Using MACE 0.3.16 and MACE-MPA-0+D3(BJ), we calculated the Poisson's ratio and elastic constant C11 of 9 crystals that contain germanium, and the table that follows lists them for each crystal.

| crystal | structure | Poisson's ratio | C11 (GPa) |
|---|---|---|---|
| Mg2TiGeO6 | R3 | 0.2739 | 322.2 |
| ZrNiGe | half-Heusler | 0.2967 | 257.6 |
| MgGeN2 | R3m | 0.2863 | 248.8 |
| Mg3ZnGe2O8 | P-3m1 | 0.3238 | 160.5 |
| GeSeS | P3m1 | 0.3115 | 127.4 |
| Be2SiGeAs4 | I-4 | 0.2867 | 124.5 |
| Mg2GeO4 | I-42d | 0.3065 | 103.7 |
| Ga2GeS | I-42d | 0.3373 | 95.8 |
| CdCu2GeTe4 | I-4 | 0.3686 | 58.3 |

Of all the crystals here, CdCu2GeTe4 has the highest Poisson's ratio (0.3686), while Mg2TiGeO6 has the lowest (0.2739). If you plot the Poisson's ratio against the elastic constant C11, most points follow a falling trend, so a higher elastic constant C11 usually means a lower Poisson's ratio. Not every pair follows the trend. Compare Mg3ZnGe2O8 and Be2SiGeAs4: the elastic constant C11 is 160.5 GPa for Mg3ZnGe2O8 and 124.5 GPa for Be2SiGeAs4, while the Poisson's ratio is 0.3238 and 0.2867, so here the Poisson's ratio is higher for the crystal whose elastic constant C11 is higher.